**Films with (100) faces, calculated band gap, electron affinity and ionisation energy**

We calculated band gap, electron affinity and ionisation energy for 7 films with (100) faces with HSE06, using VASP. The table gives the results. The underlying structures come from a prior relaxation with r2SCAN.

```
crystal         crystal structure    film  band gap (eV)  electron affinity (eV)  ionisation energy (eV)
Hg5TeSe4(100)               I-4m2   4.4 Å            1.7                   3.912                   5.658
CaPdBN(100)                P4/nmm  13.1 Å            0.3                   2.979                   3.285
In3SbAsP(100)                Imm2   4.4 Å            1.7                   3.446                   5.154
Sn3TeSe2(100)                Immm   8.7 Å            0.9                   3.749                   4.696
SrCaSb(100)                I4/mmm   4.8 Å            0.5                   2.003                   2.526
Al4InSb4P(100)                I-4  14.4 Å            0.9                   4.354                   5.275
B2Te5(100)                   I4/m  11.5 Å            1.2                   4.338                   5.555
```

Al4InSb4P(100) has the largest electron affinity in the table, 4.354 eV. The smallest electron affinity, 2.003 eV, belongs to SrCaSb(100). The electron affinity and the ionisation energy largely follow each other: a larger electron affinity usually comes with a higher ionisation energy. Al4InSb4P(100) departs from this. Its electron affinity is larger than that of Hg5TeSe4(100) (4.354 eV against 3.912 eV), yet its ionisation energy is lower (5.275 eV against 5.658 eV).